Calculated elastic constant C44, minimum optical phonon frequency, elastic constant C33 and elastic constant C12 of crystals that contain lithium

The table below lists the elastic constant C44, minimum optical phonon frequency, elastic constant C33 and elastic constant C12 of 6 crystals that contain lithium. All values were calculated with SevenNet-l3i5 using SevenNet 0.13.0.

| crystal | structure | C44 (GPa) | min. optical phonon at Γ (cm⁻¹) | C33 (GPa) | C12 (GPa) |
|---|---|---|---|---|---|
| LiInSe2 | P-4m2 | 16.81 | 64.6 | 42.0 | 13 |
| LiAl2Cu2 | P4/nmm | 23.31 | 56.5 | 124.4 | 68 |
| LiInTe2 | R-3m | 11.34 | 31.3 | 46.9 | 24 |
| LiNb4O5F | P4/mmm | 13.60 | −187.7 | 218.7 | 100 |
| Li16Sb2N8O | R-3 | 70.56 | 120.9 | 121.4 | 44 |
| Na2LiAsO4 | P-6m2 | 39.40 | 95.4 | 84.7 | 111 |

In general, a higher elastic constant C33 is accompanied by a higher elastic constant C12, although the relation is not strict. Comparison of LiAl2Cu2 with Na2LiAsO4 shows a departure from this pattern. The elastic constant C33 of LiAl2Cu2 is higher (124.4 GPa compared with 84.7 GPa), whereas its elastic constant C12 is lower (68 GPa compared with 111 GPa). The mean elastic constant C12 is 85 GPa among the 3 crystals that contain oxygen and 35 GPa among the remaining ones. The values of the elastic constant C12 extend from 13 GPa, obtained for LiInSe2, up to 111 GPa, obtained for Na2LiAsO4.

In the table, imaginary phonon frequencies are listed as negative values, and any such value indicates that the structure is not stable in the form considered. Calculations of this kind do not show whether all of these crystals can be made, and some of them exist only on paper.